## Surface energy and net spin moment per atom of films with (10-10) faces that contain antimony

The table lists surface energy and net spin moment per atom for 6 films with (10-10) faces that contain antimony. All values are calculated with PBEsol in VASP 6.6.1.

| crystal | crystal structure | film | surface energy (J/m²) | net moment per atom (μB) |
|---|---|---|---|---|
| TiCrSb2(10-10) | P-3m1 | 14.0 Å | 1.26 | 0.6 |
| CrFeSb2(10-10) | P-3m1 | 10.2 Å | 1.34 | 1.0 |
| FeSb(10-10) | NiAs type | 3.4 Å | 1.20 | 1.2 |
| Cr3NiSb4(10-10) | P-3m1 | 3.4 Å | 1.02 | 1.2 |
| CrSb(10-10) | NiAs type | 6.8 Å | 1.19 | 1.5 |
| MnSb(10-10) | NiAs type | 6.9 Å | 1.05 | 1.6 |

CrFeSb2(10-10) tops the table in surface energy with 1.34 J/m², and Cr3NiSb4(10-10) comes last with 1.02 J/m². Mostly, a crystal with a larger net spin moment per atom has a lower surface energy. For CrSb(10-10) the net spin moment per atom is larger than for Cr3NiSb4(10-10) (1.5 μB, 1.2 μB), but the surface energy is higher (1.19 J/m², 1.02 J/m²).